Calculated values of mean nearest-neighbour distance, density of states near the Fermi level and density for 12 crystals of two elements follow. Method: BEEF-vdW. Program: VASP 6.6.1.

| crystal | structure | mean nearest-neighbour distance (Å) | DOS within 0.2 eV of the Fermi level (states/eV per atom) | density (g/cm³) |
|---|---|---|---|---|
| ZrSe | WC type | 2.76 | 0.11 | 6.9 |
| VW | CsCl type | 2.67 | 0.86 | 13.3 |
| VMo | CsCl type | 2.66 | 0.72 | 8.4 |
| Ta3Cr5 | P4/mmm | 2.59 | 0.64 | 11.8 |
| AlCu2 | Cmcm | 2.59 | 0.29 | 6.6 |
| TaCu2 | P6/mmm | 2.54 | 0.36 | 12.1 |
| Cu2Mo | P6/mmm | 2.49 | 0.98 | 9.2 |
| Ni3Si | P6_3/mmc | 2.46 | 0.61 | 7.8 |
| Se2C | P6_3/mmc | 2.34 | 0.65 | 5.4 |
| NiSi | Pnma | 2.30 | 0.30 | 5.9 |
| BS | NiAs type | 2.22 | 0.18 | 3.3 |
| Si7C | R3m | 2.19 | 0.04 | 2.4 |

In most cases, the density of states near the Fermi level is higher where the density is higher. ZrSe runs against this: its density is higher than that of Se2C (6.9 g/cm³ against 5.4 g/cm³), yet its density of states near the Fermi level is lower (0.11 states/eV per atom against 0.65 states/eV per atom). The highest density of states near the Fermi level belongs to Cu2Mo, at 0.98 states/eV per atom. The lowest density of states near the Fermi level belongs to Si7C, at 0.04 states/eV per atom.